# The maximum zone-centre phonon frequency without LO shift, lattice parameter c and Fermi velocity of crystals of the WC type from calculation

I ran LDA calculations in the unnamed code for 8 crystals of the WC type, and the table gives their maximum zone-centre phonon frequency without LO shift, lattice parameter c and Fermi velocity.

```
crystal  max. phonon at Γ, no LO shift (cm⁻¹)   c (Å)  mean Fermi velocity (×10⁵ m/s)
AlCu                                   321.34  3.9777                             8.1
TiCu                                   262.47  4.4811                             3.0
MoC                                    624.32  2.7931                             5.8
MoSb                                   261.29  3.5529                             5.4
MoP                                    416.70  3.1570                             6.4
MgZn                                   268.70  4.3712                            11.0
WN                                     495.11  2.8608                             7.3
TaC                                    534.64  2.8420                             3.9
```

The maximum zone-centre phonon frequency without LO shift and the lattice parameter c tend to move in opposite directions in this set. An exception to this is MgZn. Its maximum zone-centre phonon frequency without LO shift (268.70 cm⁻¹) is higher than that of MoSb (261.29 cm⁻¹), yet its lattice parameter c (4.3712 Å) is larger than the 3.5529 Å of MoSb.